Films with (11-20) faces that contain sulfur: surface energy and mean nearest-neighbour distance

For 12 films with (11-20) faces that contain sulfur, the surface energy and mean nearest-neighbour distance were calculated with PET-OMAD-S, using UPET, and are given in the following table.

```
crystal,crystal structure,film,surface energy (J/m²),mean nearest-neighbour distance (Å)
MgZnS2(11-20),R3m,3.9 Å,0.459,2.263
MgZn2CdS4(11-20),R3m,5.9 Å,0.479,2.313
MgS(11-20),wurtzite,10.1 Å,0.579,2.400
PdS(11-20),NiAs type,10.8 Å,0.587,2.426
TaS(11-20),WC type,4.9 Å,1.243,2.459
CdHgS2(11-20),R3m,6.2 Å,0.354,2.468
Cd2HgSeS2(11-20),P3m1,4.3 Å,0.270,2.472
CdHgSeS(11-20),R3m,6.5 Å,0.308,2.514
Hg2SeS(11-20),P3m1,10.6 Å,0.173,2.536
CdS(11-20),NiAs type,7.6 Å,0.313,2.604
KBiS2(11-20),R-3m,6.2 Å,0.595,2.847
Pb2TeS(11-20),R-3m,6.5 Å,0.558,2.897
```

- With respect to the mean nearest-neighbour distance, the extremes are Pb2TeS(11-20) at 2.897 Å and MgZnS2(11-20) at 2.263 Å.
- Within this table, the mean nearest-neighbour distance and the surface energy show no clear relation.
- For TaS(11-20) and CdHgS2(11-20), nearly equal values of mean nearest-neighbour distance (2.459 Å, 2.468 Å) are accompanied by clearly different values of surface energy (1.243 J/m², 0.354 J/m²).